We calculated the ionisation energy and minimum direct gap of 10 films that contain antimony with LDA, using VASP, and collected the results in the table below.

| crystal | crystal structure | film | ionisation energy (eV) | minimum direct gap (eV) |
|---|---|---|---|---|
| Ge2Sb2Se5(010) | Cm | 5.6 Å | 4.715 | 0.850 |
| GaInSbAs(11-20) | R3m | 8.5 Å | 4.935 | 0.816 |
| AlIn2Sb2As(010) | Imm2 | 13.2 Å | 4.771 | 0.472 |
| LiZnSb(11-20) | P6_3mc | 8.7 Å | 4.197 | 0.874 |
| AlGa2Sb3(11-20) | P3m1 | 8.6 Å | 4.822 | 1.014 |
| GaAlSb2(11-20) | R3m | 4.3 Å | 5.156 | 1.323 |
| Al5SbAs3P(11-20) | R3m | 4.0 Å | 5.765 | 1.878 |
| GaSb(11-20) | wurtzite | 12.8 Å | 4.802 | 0.926 |
| CaZn2Sb2(11-20) | P-3m1 | 6.6 Å | 4.195 | 0.625 |
| Si6SbN5O3(110) | – | 14 Å, Sb at the surface | 5.155 | 1.760 |

Crystals with a larger minimum direct gap tend to have a higher ionisation energy as well, though not in every case. For LiZnSb(11-20) against GaInSbAs(11-20) it works the other way: the larger minimum direct gap belongs to LiZnSb(11-20) (0.874 eV against 0.816 eV), but the ionisation energy of LiZnSb(11-20) is lower (4.197 eV against 4.935 eV).